Calculated distance to the site's neighbours and change in volume per atom of point defects in crystals that contain aluminium

Listed here are 13 point defects in crystals that contain aluminium together with their distance to the site's neighbours and change in volume per atom, which were computed with PBEsol using GPAW 26.7.0.

| crystal | crystal structure | defect | mean distance to neighbours (Å) | change in volume (%) |
|---|---|---|---|---|
| LiAlH4 | P-43m | Co-doped, cell of 48 atoms | 1.541 | −1.563 |
| AlBAs2 | I2_12_12_1 | P-doped, cell of 32 atoms | 2.022 | −0.870 |
| SrAl4 | I4/mmm | 2.78% Ge | 2.636 | −0.238 |
| Al2InP3 | Cm | Hf-doped, cell of 36 atoms | 2.503 | −0.019 |
| TiAl10Mo | P312 | Ge-doped, cell of 36 atoms | 2.808 | 0.014 |
| Al8CuPt3 | Cmmm | Ga-doped, cell of 24 atoms | 2.555 | 0.083 |
| AlBP2 | C2/m | 6.25% Ge | 2.041 | 0.192 |
| GaAlAs2 | P3m1 | 8.33% Ge | 2.514 | 0.400 |
| AlGaSbAs | P3m1 | Cd-doped, cell of 36 atoms | 2.680 | 0.459 |
| AlCu | NiAs type | Au-doped, cell of 36 atoms | 2.731 | 1.353 |
| AlCuTe2 | P3m1 | Hg-doped, cell of 36 atoms | 2.842 | 2.001 |
| Al5InSb6 | Pm | Sn-doped, cell of 24 atoms | 2.858 | 2.337 |
| Li5AlAgSn | R3m | Pb-doped, cell of 32 atoms | 3.098 | 2.909 |

The change in volume per atom and the distance to the site's neighbours tend to rise together: where the change in volume per atom is larger, the distance to the site's neighbours is mostly larger too. This is not without exceptions. AlBP2 with 6.25% Ge, whose change in volume per atom of 0.192 % is larger than that of SrAl4 with 2.78% Ge (−0.238 %), has a distance to the site's neighbours of 2.041 Å, which is smaller than the 2.636 Å of SrAl4 with 2.78% Ge. The change in volume per atom ranges from −1.563 % for Co-doped LiAlH4 up to 2.909 % for Pb-doped Li5AlAgSn.